**Values of minimum optical phonon frequency, estimated Vickers hardness, Poisson's ratio and density in elemental crystals**

Calculated minimum optical phonon frequency, estimated Vickers hardness, Poisson's ratio and density (method r2SCAN, code VASP) are tabulated for 6 elemental crystals.

| crystal | structure | min. optical phonon at Γ (cm⁻¹) | estimated Vickers hardness (GPa) | Poisson's ratio | density (g/cm³) |
|---|---|---|---|---|---|
| Sn | Cmcm | 18 | 3 | 0.271 | 5.17 |
| Ge | P4_2/mnm | 53 | 6 | 0.235 | 4.64 |
| Si | Cmcm | 59 | 8 | 0.242 | 2.15 |
| Ge | P4_32_12 | 63 | 8 | 0.167 | 5.75 |
| Si | Ia-3 | 175 | 12 | 0.174 | 2.54 |
| C | Ia-3 | 775 | 81 | 0.037 | 3.57 |

The estimated Vickers hardness follows the minimum optical phonon frequency in most cases: a higher minimum optical phonon frequency, a higher estimated Vickers hardness. In the table, Sn has the lowest estimated Vickers hardness, 3 GPa, and C the highest, 81 GPa.